## Data on films that contain zirconium: surface energy and minimum direct gap

The following data cover 13 films that contain zirconium. Their surface energy and minimum direct gap were calculated with PBEsol, using Quantum ESPRESSO.

| crystal | crystal structure | film | surface energy (J/m²) | minimum direct gap (eV) |
|---|---|---|---|---|
| ZrHfSe4(100) | I-4m2 | 7.9 Å | 0.4 | 0.7 |
| ZrNF(110) | half-Heusler | 3.6 Å | 0.7 | 3.6 |
| BaCaZr2O6(100) | Imm2 | 8.8 Å | 1.2 | 3.6 |
| Li2ZrF6(10-10) | P-31m | 12.9 Å | 0.3 | 6.8 |
| BaZrS3(100) | Pnma | 7.1 Å | 0.5 | 1.6 |
| ZrS2(001) | P2_1/c | 9.3 Å | 0.9 | 1.2 |
| ZrGeO4(100) | Cmmm | 9.8 Å | 1.0 | 0.7 |
| ZrSiC2(11-20) | R3m | 8.2 Å | 1.5 | 0.8 |
| ZrO2(010) | Pnma | 5.1 Å | 1.7 | 3.6 |
| ZrTiO4(100) | C2/m | 15.2 Å | 1.2 | 2.1 |
| SrZrO3(001) | Pnma | 8.6 Å | 1.2 | 3.6 |
| Sr2ZrHfN4(010) | C2/m | 8.3 Å | 1.7 | 0.4 |
| ZrHfO4(100) | Cmmm | 13.7 Å | 1.0 | 3.7 |

In this table the surface energy and the minimum direct gap show no clear relation.